# Crystals of space group P3m1 that contain cobalt compared by Poisson's ratio, Young's modulus, density and volume per atom

Here we turn to 12 crystals of space group P3m1 that contain cobalt. Their Poisson's ratio, Young's modulus, density and volume per atom, as calculated with MACE-MPA-0 in MACE 0.3.16, are listed in the table that follows.

```
crystal       Poisson's ratio  Young's modulus (GPa)  density (g/cm³)  volume per atom (Å³)
CoNi3SiGe               0.389                    125             8.24                  11.3
FeCoNi                  0.322                    174             8.49                  11.3
TaNbCo8Mo2              0.327                    228            10.37                  12.5
Co5Ru2Si2Ge2            0.372                    142             8.21                  12.8
FeCoPd                  0.321                    166             9.36                  13.1
Co5Pd3SiGe3             0.425                     72             9.06                  13.1
FeCoPt                  0.324                    201            12.95                  13.2
TaCrCo                  0.360                    160            11.85                  13.6
CoPdGe                  0.380                     94             9.37                  14.1
TiTaCo                  0.404                     86            10.81                  14.7
CoNi2Pt3Si3             0.444                     56            10.58                  14.7
Co5CuAg6                0.342                    108             9.39                  14.8
```

Of the crystals in the table, CoNi2Pt3Si3 has the highest Poisson's ratio, 0.444, and FeCoPd the lowest, 0.321. We can see a general tendency here: where the Poisson's ratio is higher, the Young's modulus is mostly lower.

The tendency does not hold for TaNbCo8Mo2 and FeCoPd. With a higher Poisson's ratio (0.327 against 0.321), TaNbCo8Mo2 still has a higher Young's modulus (228 GPa against 166 GPa). A further exception appears when we compare Co5Ru2Si2Ge2 with Co5CuAg6. Although Co5Ru2Si2Ge2 has a higher Poisson's ratio than Co5CuAg6, 0.372 as opposed to 0.342, its Young's modulus is higher, at 142 GPa compared with 108 GPa. In the series FeCoNi 0.322, FeCoPd 0.321, FeCoPt 0.324, only one element changes, moving down a group of the periodic table, yet the Poisson's ratio neither rises nor falls all the way. Averaging over the 3 crystals that contain iron, we obtain a Poisson's ratio of 0.322, whereas the rest of the table gives 0.383.